### Crystals of space group P3m1 compared by density and volume per atom

For 8 crystals of space group P3m1 we calculated the density and volume per atom with PBEsol, using Quantum ESPRESSO. The results are collected in the table below. The mean atomic mass in the table is not a calculated result. It follows directly from the formula.

| crystal | density (g/cm³) | mean atomic mass (u) | volume per atom (Å³) |
|---|---|---|---|
| ZnHg3Se2S2 | 7.2 | 111.2 | 25.5 |
| SiGe3Sn4 | 5.3 | 90.1 | 28.2 |
| ZrHf2VN4 | 10.7 | 69.4 | 10.8 |
| ZnCdSnO3 | 6.3 | 57.4 | 15.0 |
| Zr2CN | 7.1 | 52.1 | 12.3 |
| ScTiN2 | 5.0 | 30.2 | 10.1 |
| Si3GeC2 | 3.9 | 30.2 | 12.8 |
| B2AsN | 4.7 | 27.6 | 9.7 |

Of the crystals listed, SiGe3Sn4 has the largest volume per atom (28.2 Å³) and B2AsN has the smallest volume per atom (9.7 Å³). In most rows, a higher mean atomic mass is paired with a larger volume per atom. Treat this as a tendency, not a rule. ZrHf2VN4 and Si3GeC2 go against this tendency. The mean atomic mass of ZrHf2VN4 (69.4 u) is higher than that of Si3GeC2 (30.2 u), yet its volume per atom (10.8 Å³) is smaller than the volume per atom of Si3GeC2 (12.8 Å³). Group the rows into the 4 crystals that contain nitrogen and the rest. The first group has a mean volume per atom of 10.7 Å³, the second a mean of 20.4 Å³.

Calculations of this kind do not tell us whether all of these crystals can be made, and some of them exist only on paper.